## Minimum direct gap and mean nearest-neighbour distance for a set of films that contain oxygen

For 14 films that contain oxygen, the minimum direct gap and mean nearest-neighbour distance were computed with r2SCAN+rVV10, using the unnamed code. The results are given in the table.

| crystal | crystal structure | film | minimum direct gap (eV) | mean nearest-neighbour distance (Å) |
|---|---|---|---|---|
| ZrGe2O6(10-11) | P-31m | 12.4 Å | 3.827 | 1.87 |
| In2O3(11-20) | R-3c | 8.3 Å | 1.133 | 2.09 |
| MgZn3O4(11-20) | P3m1 | 6.6 Å | 2.204 | 1.90 |
| KLaTi2O6(100) | I-42m | 8.2 Å | 2.723 | 2.00 |
| TaVO5(010) | P2_1/m | 3.7 Å | 2.265 | 1.75 |
| ScInO3(0001) | R-3 | 9.5 Å | 3.515 | 2.06 |
| MgTiO3(0001) | R-3 | 18.5 Å | 4.035 | 1.89 |
| TiO2(110) | rutile | 9.6 Å | 1.761 | 1.88 |
| HfO2(010) | Pnma | 9.9 Å | 4.386 | 2.07 |
| YPO4(110) | I4_1/amd | 9.7 Å | 5.383 | 1.66 |
| InGaZnO4(11-20) | R3m | 8.4 Å | 2.031 | 1.94 |
| MoPbO4(001) | I4_1/a | 9.2 Å | 2.917 | 1.90 |
| Ba3Lu2O6(101) | I4/mmm | 8.4 Å | 3.000 | 2.24 |
| Y2O3(0001) | R-3c | 10.1 Å | 3.028 | 2.16 |

- We see no clear trend connecting the mean nearest-neighbour distance to the minimum direct gap here.
- YPO4(110) has the largest minimum direct gap in the table (5.383 eV), and In2O3(11-20) the smallest (1.133 eV).
- Of the crystals in the table, 3 contain indium. Their mean minimum direct gap is 2.226 eV, while the others average 3.230 eV.